### Table of band gap, ionisation energy and electron affinity for films with (110) faces

The data set covers 10 films with (110) faces. Their band gap, ionisation energy and electron affinity are computed values, from SCAN calculations run in GPAW. Structures were taken as relaxed with PBE prior to the calculations reported here.

| crystal | crystal structure | film | band gap (eV) | ionisation energy (eV) | electron affinity (eV) |
|---|---|---|---|---|---|
| AlAs(110) | zinc blende | 18.2 Å | 1.3 | 5.6 | 4.3 |
| BP(110) | zinc blende | 6.4 Å | 0.9 | 6.0 | 5.1 |
| ScAlN2(110) | P4/mmm | 4.3 Å | 1.4 | 3.7 | 2.3 |
| GaAs(110) | zinc blende | 10.2 Å | 1.0 | 5.2 | 4.1 |
| GaSb(110) | zinc blende | 8.8 Å | 0.6 | 4.7 | 4.1 |
| CdS(110) | zinc blende | 10.5 Å | 1.9 | 6.2 | 4.4 |
| LiAgF2(110) | Pmn2_1 | 8.5 Å | 2.0 | 6.7 | 4.7 |
| Ga5Bi2Sb3(110) | – | 11 Å, Bi at the surface | 0.3 | 4.3 | 4.0 |
| LiInTe2(110) | I-42d | 11.5 Å | 1.9 | 5.9 | 3.9 |
| Si(110) | diamond | 17.4 Å, H-capped | 1.1 | 4.9 | 3.7 |

Crystals with a larger electron affinity generally also have a higher ionisation energy, although the pattern is not without exceptions. GaSb(110) and LiInTe2(110) go against this tendency. The electron affinity of GaSb(110) is larger (4.1 eV compared with 3.9 eV), but its ionisation energy, at 4.7 eV, is lower than the 5.9 eV of LiInTe2(110). Likewise, Ga5Bi2Sb3(110) has a larger electron affinity than Si(110) (4.0 eV versus 3.7 eV), whilst its ionisation energy is lower (4.3 eV versus 4.9 eV). At 6.7 eV, the ionisation energy of LiAgF2(110) is the highest in the table, whereas that of ScAlN2(110), at 3.7 eV, is the lowest. Taking only the 3 crystals that contain gallium, the mean ionisation energy comes to 4.7 eV. The other crystals give a mean of 5.6 eV.